# Calculated mean nearest-neighbour distance, lattice thermal conductivity at 300 K, transverse speed of sound and heat capacity at 300 K of crystals that contain boron

Listed below are the mean nearest-neighbour distance, lattice thermal conductivity at 300 K, transverse speed of sound and heat capacity at 300 K of 7 crystals that contain boron. All values were calculated with PET-OMAD-S in UPET 0.3.1.

```json
[
  {"crystal": "BN (wurtzite)", "mean nearest-neighbour distance (Å)": 1.56, "lattice thermal conductivity at 300 K (W/(m K))": 671.2, "transverse speed of sound (km/s)": 10.140, "isobaric heat capacity at 300 K (J/(K·mol of atoms))": 8.6},
  {"crystal": "AlBN2 (P-4m2)", "mean nearest-neighbour distance (Å)": 1.69, "lattice thermal conductivity at 300 K (W/(m K))": 109.8, "transverse speed of sound (km/s)": 7.012, "isobaric heat capacity at 300 K (J/(K·mol of atoms))": 13.2},
  {"crystal": "B3AsN2 (I-4m2)", "mean nearest-neighbour distance (Å)": 1.69, "lattice thermal conductivity at 300 K (W/(m K))": 109.0, "transverse speed of sound (km/s)": 6.734, "isobaric heat capacity at 300 K (J/(K·mol of atoms))": 12.9},
  {"crystal": "BPO4 (I-4)", "mean nearest-neighbour distance (Å)": 1.48, "lattice thermal conductivity at 300 K (W/(m K))": 46.1, "transverse speed of sound (km/s)": 4.676, "isobaric heat capacity at 300 K (J/(K·mol of atoms))": 13.4},
  {"crystal": "AlB3As4 (P-43m)", "mean nearest-neighbour distance (Å)": 2.16, "lattice thermal conductivity at 300 K (W/(m K))": 87.4, "transverse speed of sound (km/s)": 3.892, "isobaric heat capacity at 300 K (J/(K·mol of atoms))": 19.3},
  {"crystal": "BAsO4 (I-4)", "mean nearest-neighbour distance (Å)": 1.51, "lattice thermal conductivity at 300 K (W/(m K))": 44.2, "transverse speed of sound (km/s)": 3.513, "isobaric heat capacity at 300 K (J/(K·mol of atoms))": 15.1},
  {"crystal": "Al3BAs4 (P-43m)", "mean nearest-neighbour distance (Å)": 2.26, "lattice thermal conductivity at 300 K (W/(m K))": 59.8, "transverse speed of sound (km/s)": 3.263, "isobaric heat capacity at 300 K (J/(K·mol of atoms))": 21.5}
]
```

Crystals with a higher transverse speed of sound tend to have a lower heat capacity at 300 K. Compared with B3AsN2, AlBN2 has the higher transverse speed of sound (7.012 km/s against 6.734 km/s), yet its heat capacity at 300 K is higher, at 13.2 J/(K·mol of atoms) against 12.9 J/(K·mol of atoms).